Crystals of space group P4/mcc that contain oxygen: lattice parameters a

For 8 crystals of space group P4/mcc that contain oxygen, we worked out the lattice parameters a. The method was SevenNet-0, and the program was SevenNet. The table shows the values. We did not calculate the mean atomic mass. It comes directly from the formula of each crystal.

| crystal | a (Å) | mean atomic mass (u) |
|---|---|---|
| La2ScAlO6 | 5.52 | 45 |
| Sr2NbRuO6 | 5.63 | 47 |
| Sr2NiTeO6 | 5.64 | 46 |
| Sr2HfTiO6 | 5.66 | 50 |
| Sr2HfRuO6 | 5.68 | 55 |
| Sr2RuSnO6 | 5.68 | 49 |
| Sr2ZrTiO6 | 5.69 | 41 |
| Sr2ZrRuO6 | 5.70 | 46 |

For these crystals, the mean atomic mass does not follow the lattice parameter a in any clear way. Of all the crystals, Sr2ZrRuO6 has the largest lattice parameter a (5.70 Å). La2ScAlO6 has the smallest lattice parameter a (5.52 Å).